### Calculated maximum shift of a host atom and outward shift of the neighbours of point defects in crystals that contain gold

Below are PBEsol values of maximum shift of a host atom and outward shift of the neighbours for 9 point defects in crystals that contain gold, all calculated with Quantum ESPRESSO 7.5.

<table>
<tr><th>crystal</th><th>crystal structure</th><th>defect</th><th>max. shift of a host atom (Å)</th><th>mean outward shift of neighbours (Å)</th></tr>
<tr><td>In4AuPt</td><td>R-3m</td><td>Au vacancy, cell of 23 atoms</td><td>0.16</td><td>-0.11</td></tr>
<tr><td>Mg2Au3</td><td>P-3m1</td><td>Mg vacancy, cell of 29 atoms</td><td>0.41</td><td>-0.06</td></tr>
<tr><td>Au</td><td>fcc</td><td>Au vacancy, cell of 26 atoms</td><td>0.05</td><td>-0.05</td></tr>
<tr><td>AuPd</td><td>R-3m</td><td>Pd vacancy, cell of 31 atoms</td><td>0.05</td><td>-0.03</td></tr>
<tr><td>GaAu5</td><td>R32</td><td>Ga vacancy, cell of 23 atoms</td><td>0.03</td><td>-0.03</td></tr>
<tr><td>Zr3Au</td><td>Pm-3n</td><td>Au-on-Zr antisite, cell of 32 atoms</td><td>0.05</td><td>-0.01</td></tr>
<tr><td>CsAuCl3</td><td>I4/mmm</td><td>Cl vacancy (site 1 of 2), cell of 29 atoms</td><td>0.53</td><td>0.00</td></tr>
<tr><td>LaAl3Au</td><td>I4mm</td><td>Al-on-Au antisite, cell of 25 atoms</td><td>0.18</td><td>0.04</td></tr>
<tr><td>Mg6AgAu</td><td>P4/mmm</td><td>Mg-on-Au antisite, cell of 32 atoms</td><td>0.10</td><td>0.09</td></tr>
</table>

The maximum shift of a host atom is largest for the Cl vacancy in CsAuCl3, at 0.53 Å, and smallest for the Ga vacancy in GaAu5, at 0.03 Å. No clear trend connects maximum shift of a host atom with outward shift of the neighbours in this set.